The table below lists 9 crystals of space group P-3m1 with their longitudinal speed of sound and maximum zone-centre phonon frequency without LO shift. All of these values come from PET-MAD-S 1.6 calculations run in UPET.

\begin{tabular}{lrr}
\hline
crystal & longitudinal speed of sound (km/s) & max. phonon at Γ, no LO shift (cm⁻¹) \\
\hline
CsTlI2 & 2.0 & 70.5 \\
InAg2Au & 3.1 & 165.1 \\
AgAuPd6Sn4 & 3.6 & 170.6 \\
SrHfCl2 & 3.7 & 189.6 \\
Mg3Pd2 & 4.6 & 282.6 \\
NbAl5 & 5.7 & 376.0 \\
Al6Cu2Ru & 6.2 & 315.1 \\
HfRu2N3 & 6.4 & 747.5 \\
Sc2VN3 & 9.7 & 662.9 \\
\hline
\end{tabular}

In general, a higher maximum zone-centre phonon frequency without LO shift comes with a higher longitudinal speed of sound in this table, with some exceptions. NbAl5 and Al6Cu2Ru go against the trend. NbAl5 has the higher maximum zone-centre phonon frequency without LO shift of the two (376.0 cm⁻¹ versus 315.1 cm⁻¹), but its longitudinal speed of sound of 5.7 km/s is lower than the 6.2 km/s we get for Al6Cu2Ru. The longitudinal speed of sound spans from 2.0 km/s for CsTlI2 up to 9.7 km/s for Sc2VN3.